## Calculated density of states near the Fermi level and Fermi velocity for crystals that contain gallium

The table below lists density of states near the Fermi level and Fermi velocity for 9 crystals that contain gallium, calculated with PBE in GPAW. All structures had been relaxed with PBEsol before these calculations. Mean atomic mass comes directly from the chemical formula, not from the calculations.

```
crystal           DOS within 0.2 eV of the Fermi level (states/eV per atom)  mean atomic mass (u)  mean Fermi velocity (×10⁵ m/s)
GaSbAs2 (R3m)                                                          0.21                    85                            7.02
GaAgSeO (R3m)                                                          0.24                    68                            4.25
Ga3Sn (Cm)                                                             0.27                    82                            9.85
Zr2GaBi (Amm2)                                                         0.36                   115                            3.63
AlGaPdPt (P4mm)                                                        0.38                   100                            8.18
Ga2PtRh (P4/mmm)                                                       0.44                   109                            5.62
GaAlAs2 (R-3m)                                                         0.50                    62                            7.39
GaSb (rock salt)                                                       0.56                    96                           11.64
ScGa2Mo (Pmm2)                                                         0.70                    70                            3.15
```

Knowing density of states near the Fermi level gives no clear indication of Fermi velocity for these crystals. Fermi velocity is highest for GaSb (11.64 ×10⁵ m/s) and lowest for ScGa2Mo (3.15 ×10⁵ m/s).